### A table of point defects in crystals that contain oxygen: maximum atomic spin moment and maximum gap near the Fermi level

Here are 10 point defects in crystals that contain oxygen, each with its maximum atomic spin moment and maximum gap near the Fermi level as calculated using HSE06+D3(BJ)-ATM in the unnamed code. The structures used here come from an earlier relaxation with PBE, a different method from the one used for the values.

| crystal | crystal structure | defect | max. spin moment of an atom (μB) | max. gap near the Fermi level (eV) |
|---|---|---|---|---|
| Al2O3 | C2/m | Al vacancy (6-fold site), cell of 29 atoms | 0.6 | 4.8 |
| Y2Si2O7 | C2/m | Y interstitial, cell of 34 atoms | 0.1 | 4.8 |
| HfSiO4 | I4_1/amd | Si vacancy, cell of 35 atoms | 0.8 | 3.8 |
| Hf3TiO8 | I-42m | H interstitial, cell of 25 atoms | 0.6 | 3.6 |
| NaTi2BiO6 | C2/m | F-doped, cell of 30 atoms | 0.1 | 2.9 |
| Li2TaNbO6 | R3 | Nb vacancy, cell of 39 atoms | 0.9 | 2.5 |
| Ba2SrZr2SnO9 | Cmmm | N-doped, cell of 30 atoms | 0.7 | 2.4 |
| Ca4BiPO | I4mm | P interstitial, cell of 36 atoms | 0.1 | 1.5 |
| ZrTiN2O | Cc | N vacancy (site 1 of 2), cell of 29 atoms | 0.5 | 1.3 |
| ZnCdO2 | Pmm2 | Cd vacancy, +1% biaxial strain in the (100) plane, cell of 31 atoms | 0.4 | 0.8 |

The maximum gap near the Fermi level and the maximum atomic spin moment show no clear relation to each other here.